Calculated densities across crystals that contain zirconium

The values of densities in the table come from MACE-MPA-0 calculations in MACE on 16 crystals that contain zirconium. The column for mean atomic mass follows directly from each formula and involves no calculation of the crystal.

| crystal | structure | density (g/cm³) | mean atomic mass (u) |
|---|---|---|---|
| Mg3Zr2O7 | I4/mmm | 3.7 | 30.61 |
| ZrSn3S8 | R-3m | 4.0 | 58.65 |
| Zr2CrSi6 | C222 | 5.0 | 44.77 |
| Sr2ZrTiO6 | P4mm | 5.0 | 41.03 |
| Ca2ZrPbO6 | Fm-3m | 5.3 | 47.46 |
| Zr2HfPb3S9 | P3m1 | 5.4 | 84.74 |
| ZrNiSi2 | Pmc2_1 | 5.7 | 51.52 |
| ZrHfTi2O8 | P-1 | 5.8 | 41.12 |
| Zr3HfSe8 | I-42m | 6.1 | 90.33 |
| ZrNi3Si3Ge | Pm | 6.2 | 53.02 |
| Zr3HfSe8 | Cmmm | 6.4 | 90.33 |
| ZrHfTaO6 | P3m1 | 9.3 | 60.74 |
| ZrHfC2 | R-3m | 9.4 | 73.43 |
| ZrHfN2 | P4/nmm | 10.3 | 74.43 |
| ZrHf2NbN4 | Cmmm | 10.7 | 74.64 |
| ZrTa3C4 | Cmmm | 12.2 | 85.26 |

The table places ZrTa3C4 at the top in density, with 12.2 g/cm³, and Mg3Zr2O7 at the bottom, with 3.7 g/cm³. Where the density is higher, the mean atomic mass is usually higher too.

ZrHfTi2O8 and ZrSn3S8 run against this tendency: ZrHfTi2O8 has the higher density of the two (5.8 g/cm³ against 4.0 g/cm³), yet its mean atomic mass, 41.12 u, is lower than that of ZrSn3S8, 58.65 u. Density divides mean atomic mass by volume per atom. For ZrSn3S8 the volume per atom is 24.15 Å³, for ZrHfTi2O8 it is 11.80 Å³, and this extra room makes ZrSn3S8 the less dense of the two even though its atoms are heavier. Another exception involves ZrHfN2 and Zr3HfSe8 (I-42m). Although the density of ZrHfN2 is higher (10.3 g/cm³ against 6.1 g/cm³), the mean atomic mass of ZrHfN2 is lower than that of Zr3HfSe8 (I-42m) (74.43 u against 90.33 u). Although the atoms of Zr3HfSe8 (I-42m) are heavier than those of ZrHfN2, Zr3HfSe8 (I-42m) has the lower density. Density is mean atomic mass over volume per atom, and the volume per atom of Zr3HfSe8 (I-42m) (24.61 Å³) exceeds that of ZrHfN2 (11.96 Å³). Despite a similar density, 5.3 g/cm³ for Ca2ZrPbO6 and 5.4 g/cm³ for Zr2HfPb3S9, the two differ clearly in the mean atomic mass: 47.46 u against 84.74 u.

Some of these crystals exist only on paper, and calculations like these do not reveal whether every one of them can be made.